### Record of maximum shift of a host atom, outward shift of the neighbours and density of states near the Fermi level for point defects in crystals that contain hafnium

For 8 point defects in crystals that contain hafnium, the maximum shift of a host atom, outward shift of the neighbours and density of states near the Fermi level were calculated with r2SCAN using the unnamed code. The results are tabulated below.

| crystal | crystal structure | defect | max. shift of a host atom (Å) | mean outward shift of neighbours (Å) | DOS within 0.4 eV of the Fermi level (states/eV per atom) |
|---|---|---|---|---|---|
| Zr3HfCN3 | Pmmm | Hf-on-Zr antisite (site 1 of 2), cell of 32 atoms | 0.027 | 0.0 | 0.280 |
| Hf4InN3 | P6_3/mmc | In-on-Hf antisite (6-fold site), cell of 48 atoms | 0.044 | 0.0 | 0.219 |
| Zr3HfNb2N6 | P-6m2 | Zr vacancy (site 1 of 2), cell of 47 atoms | 0.073 | 0.1 | 0.278 |
| HfTa2Nb2C5 | Cm | C vacancy (site 1 of 5), cell of 29 atoms | 0.121 | 0.1 | 0.316 |
| Zr3HfN4 | Imm2 | Hf vacancy, cell of 31 atoms | 0.124 | 0.1 | 0.263 |
| HfTi2CN2 | Imm2 | C vacancy, cell of 29 atoms | 0.139 | 0.1 | 0.354 |
| HfPd3 | P6_3/mmc | Hf vacancy (site 1 of 2), cell of 31 atoms | 0.166 | 0.0 | 0.401 |
| CaHfNi2C2 | P-4m2 | Ni-on-C antisite, cell of 24 atoms | 0.294 | 0.1 | 0.515 |

Crystals with a larger maximum shift of a host atom mostly had a higher density of states near the Fermi level as well. The Hf vacancy in Zr3HfN4 and the Hf-on-Zr antisite in Zr3HfCN3 were one exception. Although the Hf vacancy in Zr3HfN4 had the larger maximum shift of a host atom (0.124 Å, against 0.027 Å for the Hf-on-Zr antisite in Zr3HfCN3), its density of states near the Fermi level of 0.263 states/eV per atom was lower than the 0.280 states/eV per atom of the Hf-on-Zr antisite in Zr3HfCN3. Averaged over the 5 crystals that contain nitrogen, the density of states near the Fermi level was 0.279 states/eV per atom, against 0.411 states/eV per atom for the rest.